The table below lists 6 crystals that contain sulfur with their degree of spin polarisation near the Fermi level, maximum atomic spin moment and density of states near the Fermi level, all of them calculated with r2SCAN+rVV10 in the unnamed code. The geometries used here come from an earlier relaxation with PBE.

```
crystal  structure  degree of spin polarisation (%)  max. spin moment of an atom (μB)  DOS within 0.2 eV of the Fermi level (states/eV per atom)
SrVS3     P6_3/mmc                             89.7                               1.1                                                        0.5
MnBiSO2       P4mm                            100.0                               3.3                                                        0.1
BaVS3     P6_3/mmc                             91.0                               1.1                                                        0.5
VPbS3     P6_3/mmc                             81.0                               0.9                                                        0.7
NiBiSO2       P4mm                             10.6                               1.1                                                        0.5
VMnB2S6        R-3                             99.9                               4.1                                                        0.4
```

If you sort by maximum atomic spin moment, the densities of states near the Fermi level tend to drop as you go, so a larger maximum atomic spin moment mostly goes with a lower density of states near the Fermi level. Compare VMnB2S6 with MnBiSO2. The maximum atomic spin moment is larger for VMnB2S6 (4.1 μB against 3.3 μB), but the density of states near the Fermi level of VMnB2S6 is higher (0.4 states/eV per atom against 0.1 states/eV per atom).